Gold-doped crystals: gap between filled and empty levels and maximum atomic spin moment

The table listed the gap between filled and empty levels and maximum atomic spin moment of 14 gold-doped crystals, calculated with PBEsol in GPAW.

| crystal | crystal structure | defect | gap between filled and empty levels (eV) | max. spin moment of an atom (μB) |
|---|---|---|---|---|
| ZnGeO3 | R-3 | Au-doped, cell of 40 atoms | 0.000 | 0.51 |
| MgCdSn2O6 | R3 | Au-doped, cell of 40 atoms | 0.160 | 0.51 |
| MgAlInO4 | R3m | Au-doped, cell of 28 atoms | 0.132 | 0.46 |
| MgZnO2 | R-3m | Au-doped, cell of 28 atoms | 0.273 | 0.49 |
| Ge3N4 | P6_3/m | Au-doped, cell of 42 atoms | 0.301 | 0.23 |
| MgF2 | P4_2/mnm | Au-doped, cell of 24 atoms | 0.396 | 0.65 |
| ZnCl2 | I-42d | Au-doped, cell of 30 atoms | 0.267 | 0.41 |
| MgCdCl4 | I-4 | Au-doped, cell of 30 atoms | 0.330 | 0.42 |
| Cs2PdF6 | Fm-3m | Au-doped, cell of 36 atoms | 0.540 | 0.42 |
| CdPtF6 | R-3 | Au-doped, cell of 32 atoms | 0.000 | 0.48 |
| MgSe | zinc blende | Au-doped, cell of 54 atoms | 0.000 | 0.24 |
| CsCdBr3 | P6_3/mmc | Au-doped, cell of 30 atoms | 0.318 | 0.36 |
| MgZnGe2O6 | R3 | Au-doped, cell of 40 atoms | 0.000 | 0.50 |
| K4ZnAs2 | R-3m | Au-doped, cell of 28 atoms | 0.000 | 0.11 |

In these data, the maximum atomic spin moment did not follow the gap between filled and empty levels in any recognisable way.